# Surface energy, band gap, electron affinity and ionisation energy for a set of films with (10-10) faces

The surface energy, band gap, electron affinity and ionisation energy of 7 films with (10-10) faces were computed with VASP, using PBEsol, and are shown in the following table.

```
crystal,crystal structure,film,surface energy (J/m²),band gap (eV),electron affinity (eV),ionisation energy (eV)
InN(10-10),wurtzite,6.1 Å,1.3,0.62,4.6,5.2
Al6SbAs5(10-10),P31m,6.1 Å,0.7,0.73,4.5,5.3
Pb3Te2Se(10-10),P-3m1,7.7 Å,0.4,0.55,4.1,4.7
Zn2SeS(10-10),P6_3mc,13.4 Å,0.5,1.53,4.0,5.5
CdS(10-10),wurtzite,3.6 Å,0.3,1.99,3.7,5.7
LiAgCl2(10-10),R-3m,5.4 Å,0.2,2.49,3.5,6.0
BN(10-10),wurtzite,8.8 Å,2.3,3.69,2.7,6.4
```

The largest band gap in the table belongs to BN(10-10), at 3.69 eV. The smallest belongs to Pb3Te2Se(10-10), at 0.55 eV. The band gap and the ionisation energy put these crystals in one and the same order.